This table covers 11 crystals of space group R-3c that contain oxygen. For each, the formation energy, lattice parameter c and minimum direct gap were computed with PW91. SIESTA 5.4.2 was used.

```
crystal    formation energy (eV/atom)   c (Å)  minimum direct gap (eV)
AlBiO3                         -2.125  13.117                     2.60
AlInO3                         -2.269  13.010                     1.87
AlGaO3                         -2.391  13.152                     2.73
Sr3LiSbO6                      -2.558  11.380                     3.18
LiNbO3                         -2.654  13.730                     2.51
Sr3LiNbO6                      -3.027  11.270                     3.30
Sr3LiTaO6                      -3.096  11.273                     3.81
YAlO3                          -3.426  12.778                     5.07
LaLuO3                         -3.521  14.510                     3.84
LaYO3                          -3.529  14.724                     4.21
LaScO3                         -3.625  13.945                     4.01
```

In most cases, a higher formation energy goes with a smaller minimum direct gap. Exceptions may occur. Against this tendency, the minimum direct gap of AlGaO3 (2.73 eV) is larger than that of LiNbO3 (2.51 eV), although AlGaO3 has a higher formation energy (-2.391 eV/atom against -2.654 eV/atom). At the top of the range in minimum direct gap stands YAlO3, with 5.07 eV. At the bottom stands AlInO3, with 1.87 eV. Of these crystals, 3 contain lanthanum. Their mean minimum direct gap is 4.02 eV. For the others, it is 3.13 eV.